This table covers 12 films with (001) faces. For each, it gives the ionisation energy, electron affinity and minimum direct gap. We calculated them with LAK in VASP. The crystal structures had been relaxed with PBEsol before these calculations.

```
crystal        crystal structure                     film  ionisation energy (eV)  electron affinity (eV)  minimum direct gap (eV)
Sc2AlN3(001)                Immm                   18.3 Å                     3.6                    2.49                     1.12
ScInN2(001)             I4_1/amd                    6.8 Å                     3.9                    3.34                     1.25
PbS(001)               rock salt                   14.7 Å                     4.4                    3.14                     1.30
NbSeBr(001)                F-43m                   10.3 Å                     4.8                    4.25                     0.61
SrCO3(001)                  Pnma                   16.8 Å                     4.8                    0.39                     4.44
CdS(001)               rock salt                   10.8 Å                     5.5                    4.33                     2.52
InSe(001)                   Pnnm                   10.3 Å                     5.5                    4.49                     1.14
SnF2(001)               P4_12_12                   10.2 Å                     5.6                    2.47                     3.15
LiI(001)               rock salt                   11.8 Å                     6.3                    1.13                     5.26
RbCl(001)              rock salt                   19.6 Å                     6.5                    1.04                     5.41
LiAlO2(001)             P4_12_12                    9.4 Å                     6.7                    2.25                     4.43
Sr3Zn2S5(001)                  –  15 Å, Zn at the surface                     6.8                    6.04                     1.02
```

- The electron affinity is largest for Sr3Zn2S5(001), at 6.04 eV. It is smallest for SrCO3(001), at 0.39 eV.
- The minimum direct gap tends to fall as the electron affinity rises. When the electron affinity is larger, the minimum direct gap is mostly smaller.
- CdS(001) and Sc2AlN3(001) go against this trend. CdS(001) has the larger electron affinity of the two, 4.33 eV against 2.49 eV. Yet its minimum direct gap is larger: 2.52 eV against 1.12 eV.
- We can split the table in two. The 3 crystals that contain sulfur average 4.50 eV in electron affinity. The others average 2.43 eV.